The table lists the longitudinal speed of sound, mean nearest-neighbour distance and shear modulus of 19 crystals of three elements, calculated with BEEF-vdW in VASP 6.6.1.

```
crystal,structure,longitudinal speed of sound (km/s),mean nearest-neighbour distance (Å),shear modulus (GPa)
Zn3GaN4,P-43m,5.857,1.9748,42
Sr2SiO4,I4/mmm,6.617,2.0522,77
LuGaO3,cubic perovskite,6.040,2.0750,98
YGaO3,cubic perovskite,7.227,2.0808,100
ScAuO2,R-3m,4.846,2.0996,43
TaV3C4,Pm-3m,8.477,2.1319,214
HfSiS4,I4_1/amd,5.706,2.2133,44
Sr2PbO4,I4/mmm,4.968,2.2273,49
GaFeCo2,Heusler,5.895,2.4826,86
InAgS2,I-42d,3.780,2.5393,14
Ca3SiO,Pm-3m,6.952,2.5635,50
Fe2CoSn,F-43m,5.064,2.6011,59
AlGaIr2,P4/mmm,4.528,2.6282,56
Y3ScO,Pm-3m,4.586,2.6419,24
AlCuTe2,I-42d,3.938,2.6421,23
FeCo2Pb,Heusler,4.117,2.6634,42
TaCuRu2,Heusler,5.046,2.6684,76
W2SiGe3,Amm2,5.772,2.6728,148
TiNbAl2,P4/mmm,6.693,2.8324,67
```

Of all crystals in the table, TaV3C4 has the highest longitudinal speed of sound, at 8.477 km/s. InAgS2 has the lowest, at 3.780 km/s. Crystals with a higher longitudinal speed of sound mostly also have a higher shear modulus. This does not hold for Ca3SiO and W2SiGe3: Ca3SiO has the higher longitudinal speed of sound of the two, 6.952 km/s compared with 5.772 km/s, while its shear modulus of 50 GPa is lower than the 148 GPa of W2SiGe3. Zn3GaN4 and W2SiGe3 differ little in longitudinal speed of sound (5.857 km/s against 5.772 km/s) but clearly in shear modulus (42 GPa against 148 GPa).